### Computed Fermi velocity, degree of spin polarisation near the Fermi level and net spin moment per atom of crystals of two elements

This table collects Fermi velocity, degree of spin polarisation near the Fermi level and net spin moment per atom for 10 crystals of two elements, each calculated with PW91 in GPAW.

```
crystal             mean Fermi velocity (×10⁵ m/s)  degree of spin polarisation (%)  net moment per atom (μB)
CuRh (WC type)                                 2.8                             15.7                     0.155
TiCo (CsCl type)                               3.3                             31.6                     0.392
TiAu (CsCl type)                               2.7                             25.2                     0.503
CeTe (rock salt)                               0.9                             81.3                     0.570
MnB2 (P6/mmm)                                  4.8                              0.6                     0.603
MnNi3 (Cu3Au type)                             2.4                              5.0                     1.185
MnZn (CsCl type)                               2.8                             35.7                     1.407
Fe3Ge (Cu3Au type)                             2.5                             53.6                     1.595
Fe3Sn (Fm-3m)                                  3.3                             42.0                     1.608
Fe3Sn (Cu3Au type)                             2.9                             22.8                     1.720
```

Degree of spin polarisation near the Fermi level does not follow net spin moment per atom in any clear way here. The net spin moment per atom is largest for Fe3Sn (Cu3Au type) and smallest for CuRh, at 1.720 μB and 0.155 μB respectively.